# Calculated defect formation energy and maximum shift of a host atom of nitrogen interstitials

The table below lists the defect formation energy and maximum shift of a host atom of 8 nitrogen interstitials. I calculate all values with PET-OMAD-S in UPET.

```
crystal   crystal structure                            defect  defect formation energy (eV)  max. shift of a host atom (Å)
TaN                 WC type  N interstitial, cell of 37 atoms                         3.893                           0.62
WSi2                 I4/mmm  N interstitial, cell of 28 atoms                         2.610                           0.18
Ru                      fcc  N interstitial, cell of 28 atoms                         0.549                           0.10
HfTi3N4                R-3m  N interstitial, cell of 33 atoms                         4.362                           0.65
VMoN2                 P-6m2  N interstitial, cell of 33 atoms                         2.706                           0.57
CuAu5Sn6                R-3  N interstitial, cell of 25 atoms                         1.638                           0.39
PdPtSiGe             Pmn2_1  N interstitial, cell of 33 atoms                         1.851                           0.65
MoC                 WC type  N interstitial, cell of 37 atoms                         3.302                           0.61
```

Averaged over the crystals that contain nitrogen, 3 in all, the maximum shift of a host atom is 0.61 Å. For the rest it is 0.39 Å. On the whole, the maximum shift of a host atom rises with the defect formation energy: where the defect formation energy is higher, the maximum shift of a host atom tends to be larger too. Against this tendency, the N interstitial in MoC has a higher defect formation energy than the N interstitial in PdPtSiGe (3.302 eV against 1.851 eV) and yet a smaller maximum shift of a host atom (0.61 Å against 0.65 Å). These are neutral defects, and the energies count atoms as exchanged with the pure elements.